For 16 films with (110) faces, the density of states near the Fermi level and work function were calculated in SIESTA with PW91. The results are tabulated here. All structures had been relaxed with PBE prior to the calculations.

\begin{tabular}{lrrrr}
\hline
crystal & crystal structure & film & DOS within 0.2 eV of the Fermi level (states/eV per atom) & work function (eV) \\
\hline
ZrTiC2(110) & P4/mmm & 11.4 Å & 0.21 & 4.0 \\
Mo(110) & bcc & 8.9 Å & 0.99 & 4.2 \\
LaNiSi(110) & I4\_1md & 4.4 Å & 0.89 & 2.6 \\
Ta2NbRu3(110) & P4/mmm & 6.5 Å & 0.78 & 4.3 \\
TiMoSi4(110) & F222 & 8.2 Å & 0.52 & 4.1 \\
AlPt(110) & P2\_13 & 10.4 Å & 0.36 & 4.5 \\
MnCoNi2(110) & Pmmm & 8.3 Å & 1.05 & 4.4 \\
LiInCdNi(110) & F-43m & 9.0 Å & 0.44 & 3.9 \\
MnAlAu2(110) & Heusler & 6.8 Å & 0.49 & 4.4 \\
HfSi2(110) & Cmcm & 7.1 Å & 0.40 & 3.0 \\
RuSi(110) & CsCl type & 10.4 Å & 0.35 & 4.8 \\
WMoSi3Ge(110) & P4mm & 9.2 Å & 0.51 & 4.2 \\
HfCo(110) & CsCl type & 6.7 Å & 0.71 & 3.7 \\
FeCoPd2(110) & Pmmm & 6.6 Å & 1.02 & 4.7 \\
HfTiSi2(110) & P2\_1/m & 12.0 Å & 0.64 & 3.1 \\
Ti2CN(110) & P4/mmm & 4.3 Å & 0.39 & 3.1 \\
\hline
\end{tabular}

Across these crystals, the work function does not follow the density of states near the Fermi level in any clear way.